We calculated the Debye temperature, lattice parameter b, band gap and longitudinal speed of sound of 7 crystals of space group Pm with LDA in the unnamed plane-wave code. The results are collected in the table.

```
crystal     elastic Debye temperature (K)  b (Å)  band gap (eV)  longitudinal speed of sound (km/s)
Pb4ICl7                             162.7  4.447           2.94                               2.806
Sr4ICl7                             233.5  4.369           4.04                               4.102
Ba4I7Cl                             137.4  5.018           2.88                               2.781
Ba4I5Cl3                            159.7  4.952           3.33                               3.033
CoNiPd2Ge4                          363.7  3.398           0.00                               5.216
Ba4ICl7                             201.2  4.629           3.89                               3.666
Nb2PtIrMo4                          378.5  4.966           0.00                               5.708
```

In general, the Debye temperature is higher where the longitudinal speed of sound is higher. The tendency fails for Ba4I5Cl3 and Pb4ICl7. Although Ba4I5Cl3 has the higher longitudinal speed of sound, 3.033 km/s against 2.806 km/s, its Debye temperature of 159.7 K is lower than the 162.7 K of Pb4ICl7. Nb2PtIrMo4 shows the highest Debye temperature in the table, 378.5 K, while Ba4I7Cl shows the lowest, 137.4 K. Averaged over the 3 crystals that contain barium, the Debye temperature is 166.1 K, compared with 284.6 K for the rest.